**Crystals that contain zinc compared by volume per atom and bulk modulus**

The following table collects calculated volume per atom and bulk modulus for 12 crystals that contain zinc. We obtain them with PBEsol+D3(BJ) in SIESTA 5.4.2. The calculations do not produce the mean atomic mass. It follows from the formula.

```
crystal	volume per atom (Å³)	bulk modulus (GPa)	mean atomic mass (u)
ZnTe (wurtzite)	27.84	54.3	96
Zn2HgTe2Se (P3m1)	27.70	57.7	111
Zn4Te3Se (P-43m)	26.48	55.2	90
ZnHgSe2 (P-4m2)	24.59	74.6	106
MgZnSe2 (P3m1)	24.16	55.1	62
MgZnGe2As4 (I-4)	23.20	69.3	67
Zn2PBr (P3m1)	22.47	46.9	60
Zn4CdSe3S2 (I-4m2)	22.04	73.5	67
Zn4TeSeS2 (P-42m)	21.99	70.6	67
Mg3ZnO4 (P-43m)	11.88	132.3	25
MgZnO2 (P-4m2)	11.74	135.7	30
MgZn3O4 (P-43m)	11.64	132.9	36
```

The bulk modulus ranges from 46.9 GPa for Zn2PBr to 135.7 GPa for MgZnO2. In most cases, a crystal with a higher bulk modulus shows a smaller volume per atom.

Compare Zn2HgTe2Se with Zn2PBr: the bulk modulus is 57.7 GPa for Zn2HgTe2Se and 46.9 GPa for Zn2PBr, while the volume per atom is 27.70 Å³ and 22.47 Å³. So the crystal with the higher bulk modulus here has the larger volume per atom. Another exception comes from ZnHgSe2 and MgZnGe2As4. The bulk modulus of ZnHgSe2 is higher (74.6 GPa versus 69.3 GPa), yet ZnHgSe2 has a larger volume per atom than MgZnGe2As4, with 24.59 Å³ compared with 23.20 Å³. If we average over the 3 crystals that contain oxygen, we obtain a bulk modulus of 133.6 GPa. The remaining crystals give 61.9 GPa.